The basal-plane phonon-limited resistivity at 300 K, elastic constant C11 and Debye temperature below were calculated for 14 crystals of four elements with PBEsol, using the unnamed code.

<table>
<tr><th>crystal</th><th>structure</th><th>basal-plane phonon-limited resistivity at 300 K (μΩ cm)</th><th>C11 (GPa)</th><th>elastic Debye temperature (K)</th></tr>
<tr><td>TaWMoN3</td><td>R3</td><td>27.48</td><td>656.5</td><td>589.01</td></tr>
<tr><td>ZrHf2TiN4</td><td>I4/mmm</td><td>18.15</td><td>610.7</td><td>600.19</td></tr>
<tr><td>Ti2NbCN2</td><td>I4/mmm</td><td>14.58</td><td>564.0</td><td>870.57</td></tr>
<tr><td>Zr2Ta2VN5</td><td>P-6m2</td><td>26.04</td><td>537.1</td><td>640.04</td></tr>
<tr><td>ZrTa3Al2C2</td><td>P3m1</td><td>16.30</td><td>339.6</td><td>471.59</td></tr>
<tr><td>ZrAl2W3C2</td><td>P3m1</td><td>17.97</td><td>336.1</td><td>460.70</td></tr>
<tr><td>TiNbAlC</td><td>P-6m2</td><td>18.71</td><td>329.1</td><td>645.34</td></tr>
<tr><td>TaNbMoP3</td><td>P-6</td><td>19.65</td><td>316.9</td><td>529.10</td></tr>
<tr><td>HfTi3Al2C2</td><td>P3m1</td><td>9.53</td><td>309.9</td><td>602.87</td></tr>
<tr><td>Zr3HfAl2C2</td><td>P3m1</td><td>13.62</td><td>281.2</td><td>502.15</td></tr>
<tr><td>TaAlCoCu</td><td>P4mm</td><td>21.97</td><td>269.6</td><td>405.50</td></tr>
<tr><td>Al3NiPtRu</td><td>P4mm</td><td>10.21</td><td>268.0</td><td>440.91</td></tr>
<tr><td>SrCuPdGe2</td><td>I-4m2</td><td>28.77</td><td>150.2</td><td>281.22</td></tr>
<tr><td>SrCuAgGe2</td><td>I-4m2</td><td>15.35</td><td>137.5</td><td>293.59</td></tr>
</table>

No clear link between basal-plane phonon-limited resistivity at 300 K and elastic constant C11 appears here. The 5 crystals that contain tantalum have a mean basal-plane phonon-limited resistivity at 300 K of 22.29 μΩ cm. The others average 16.32 μΩ cm.

Basal-plane phonon-limited resistivity at 300 K ranges from 9.53 μΩ cm for HfTi3Al2C2 to 28.77 μΩ cm for SrCuPdGe2. Basal-plane phonon-limited resistivity at 300 K barely separates ZrHf2TiN4 from ZrAl2W3C2 (18.15 μΩ cm, 17.97 μΩ cm). Elastic constant C11 does: 610.7 GPa against 336.1 GPa.